Calculated with PET-MAD-S 1.6 in UPET 0.3.1, the elastic constant C13, elastic constant C33, volume per atom and elastic constant C12 of 16 crystals of space group P-4m2 that contain nitrogen are listed here.

```
crystal      C13 (GPa)  C33 (GPa)  volume per atom (Å³)  C12 (GPa)
KYCdN2              11      57.96                22.605       56.7
RbYCdN2             11      58.16                23.715       51.4
In2SbN              60      92.08                23.802       63.9
NaTiCuN2            22      93.27                14.121       97.2
KTiCuN2             28     109.99                15.997       81.5
CsTiCuN2            30     115.43                17.849       77.8
Co2IN               54     140.53                15.873      112.9
Al2PN              112     158.04                14.745       63.2
Ca3Zr3In2N2         52     163.13                20.262       51.1
Ga2PN               92     170.44                15.467       46.9
Co2BrN              70     194.01                13.884       35.4
LuNbN2F2            59     217.96                11.885      180.3
InAlN2             139     247.40                12.772       54.3
Co2NF              173     377.76                 9.750       51.5
B2PN               141     490.37                 8.793       63.9
AlBN2              164     535.69                 8.036       39.0
```

At the ends of the elastic constant C33 range stand KYCdN2, with 57.96 GPa, and AlBN2, with 535.69 GPa. A larger volume per atom tends to go with a lower elastic constant C33, with some exceptions. The tendency fails for Ca3Zr3In2N2 and NaTiCuN2: volume per atom 20.262 Å³ against 14.121 Å³, elastic constant C33 163.13 GPa against 93.27 GPa. The crystal with the larger volume per atom, Ca3Zr3In2N2, has the higher elastic constant C33. For B2PN 490.37 GPa, Al2PN 158.04 GPa, Ga2PN 170.44 GPa, which differ only in one element from the same group, the elastic constant C33 follows no single direction. Mean elastic constant C33: 313.71 GPa for the 3 crystals that contain aluminium, 175.47 GPa for the others. Not all of these crystals are necessarily possible to make, which these calculations cannot show, and some exist only on paper.